### Crystals that contain selenium: band gaps

For 11 crystals that contain selenium, the table gives the band gaps as calculated with evGW@r2SCAN in VASP 6.6.1. All structures here are relaxed beforehand with r2SCAN. The formula fixes the mean atomic mass, so no calculation enters it.

| crystal | mean atomic mass (u) | band gap (eV) |
|---|---|---|
| ZnHgSe2 (Pmn2_1) | 106.0 | 0.634 |
| Pb2SeS (R-3m) | 131.4 | 0.872 |
| MgZnSe2 (R3m) | 61.9 | 3.489 |
| CuBSe2 (I-42d) | 58.1 | 2.196 |
| HgCdSe2 (Cm) | 117.7 | 0.418 |
| PbSe (rock salt) | 143.1 | 0.807 |
| LaNbSe4 (I4_1/a) | 91.3 | 2.078 |
| TaCu3Se4 (P-43m) | 85.9 | 0.798 |
| CaWSe4 (I4_1/a) | 90.0 | 1.706 |
| AlCdAsSe (R3m) | 73.3 | 2.363 |
| ZnAlAsSe (R3m) | 61.6 | 2.915 |

On the whole, the crystals with the larger band gap have the lower mean atomic mass. Pb2SeS and ZnHgSe2 break the tendency. The band gap is larger for Pb2SeS (0.872 eV, against 0.634 eV), while the mean atomic mass is higher for Pb2SeS (131.4 u, against 106.0 u). We find a further counterexample in MgZnSe2 and CuBSe2. The band gap of MgZnSe2 is larger (3.489 eV compared with 2.196 eV), but the mean atomic mass of MgZnSe2 is higher than that of CuBSe2, at 61.9 u against 58.1 u. PbSe and TaCu3Se4 have nearly the same band gap, 0.807 eV and 0.798 eV, yet their mean atomic mass differs clearly: 143.1 u against 85.9 u. The 3 crystals that contain zinc have a mean band gap of 2.346 eV, while the others average 1.405 eV.